**Table of band gap and formation energy for crystals that contain barium**

This page lists the band gap and formation energy of 8 crystals that contain barium. I calculated all values with PBEsol in Quantum ESPRESSO.

| crystal | structure | band gap (eV) | formation energy (eV/atom) |
|---|---|---|---|
| BaNaF3 | cubic perovskite | 6.1 | −3.27 |
| BaCaPdO3 | C2/c | 0.0 | −2.03 |
| Ba2SnPbO6 | I4/m | 0.4 | −2.04 |
| Ba3Ti2NbO9 | Cmmm | 0.0 | −3.15 |
| BaSrMo2O6 | P4/mmm | 0.0 | −2.53 |
| Ba3Y2S6 | I4/mmm | 1.6 | −2.08 |
| Ba10P5Br4Cl | R-3m | 1.1 | −1.66 |
| Ba2TiPbO6 | Amm2 | 0.8 | −2.49 |

In this set, formation energy and band gap do not seem to be related in any clear way. The highest formation energy in the table belongs to Ba10P5Br4Cl (−1.66 eV/atom), the lowest to BaNaF3 (−3.27 eV/atom).